The table lists distance to the site's neighbours and change in volume per atom for 13 point defects in crystals that contain boron, all calculated with MACE-MPA-0 in MACE.

```
crystal    crystal structure                      defect  mean distance to neighbours (Å)  change in volume (%)
FeCo2NiB2                 Cm  Ru-doped, cell of 36 atoms                            2.514                   1.2
Al3B4N7                  R3m                     14.3% C                            1.579                   1.5
B6P5N                     Cm  Hg-doped, cell of 48 atoms                            2.168                   2.6
LuScB2S6                 R-3   Y-doped, cell of 40 atoms                            2.736                   0.7
TaB2                  P6/mmm  Ti-doped, cell of 24 atoms                            2.419                  −0.6
LaB4C2                  Amm2  Ce-doped, cell of 28 atoms                            2.953                  −0.8
YAl3B4O12                R32  Zn-doped, cell of 40 atoms                            2.091                   3.3
Mn2AlB2                 Cmmm   C-doped, cell of 25 atoms                            1.672                  −0.7
SrB4S7                Pmn2_1                    3.57% As                            2.041                   1.0
GaBSb2                   R3m                    14.3% Ge                            2.637                  −0.3
AlBN2                    R3m   O-doped, cell of 32 atoms                            2.101                  12.2
LaAl2Ru2B             P4/mmm  Co-doped, cell of 24 atoms                            2.049                  −1.1
MgTiB2O6                 R-3  Bi-doped, cell of 40 atoms                            2.299                   5.5
```

Between the distance to the site's neighbours and the change in volume per atom there is no clear connection in this set. Range of distance to the site's neighbours: from 1.579 Å for Al3B4N7 with 14.3% C up to 2.953 Å for Ce-doped LaB4C2.